Band gap and mean nearest-neighbour distance of crystals that contain iodine

We calculated the band gap and mean nearest-neighbour distance of 8 crystals that contain iodine. The method was r2SCAN. The program was the unnamed code. The results are collected in the table below.

```json
[
  {"crystal": "NaLiI6O16 (P-4)", "band gap (eV)": 3.663, "mean nearest-neighbour distance (Å)": 1.87},
  {"crystal": "NaCuAg2I4 (P-42m)", "band gap (eV)": 1.836, "mean nearest-neighbour distance (Å)": 2.73},
  {"crystal": "Na2CuAgI4 (P-42m)", "band gap (eV)": 2.207, "mean nearest-neighbour distance (Å)": 2.77},
  {"crystal": "Na3SI (Pm-3m)", "band gap (eV)": 3.144, "mean nearest-neighbour distance (Å)": 2.86},
  {"crystal": "CsVI3 (P6_3/mmc)", "band gap (eV)": 1.659, "mean nearest-neighbour distance (Å)": 3.12},
  {"crystal": "K3MoI6 (Fm-3m)", "band gap (eV)": 2.065, "mean nearest-neighbour distance (Å)": 3.16},
  {"crystal": "Cs2AuBiI6 (P4/mmm)", "band gap (eV)": 0.000, "mean nearest-neighbour distance (Å)": 3.22},
  {"crystal": "KSnI3 (cubic perovskite)", "band gap (eV)": 0.448, "mean nearest-neighbour distance (Å)": 3.37}
]
```

Now compare the band gap with the mean nearest-neighbour distance. Crystals with a larger band gap mostly have a smaller mean nearest-neighbour distance. This is a tendency, not a strict rule. Not every crystal follows this trend. Compare Na3SI with NaCuAg2I4. Na3SI has the larger band gap of the two, 3.144 eV against 1.836 eV. Yet its mean nearest-neighbour distance is larger, 2.86 Å against 2.73 Å. Which crystal has the largest mean nearest-neighbour distance? The answer is KSnI3, with 3.37 Å. The smallest mean nearest-neighbour distance is found for NaLiI6O16, with 1.87 Å.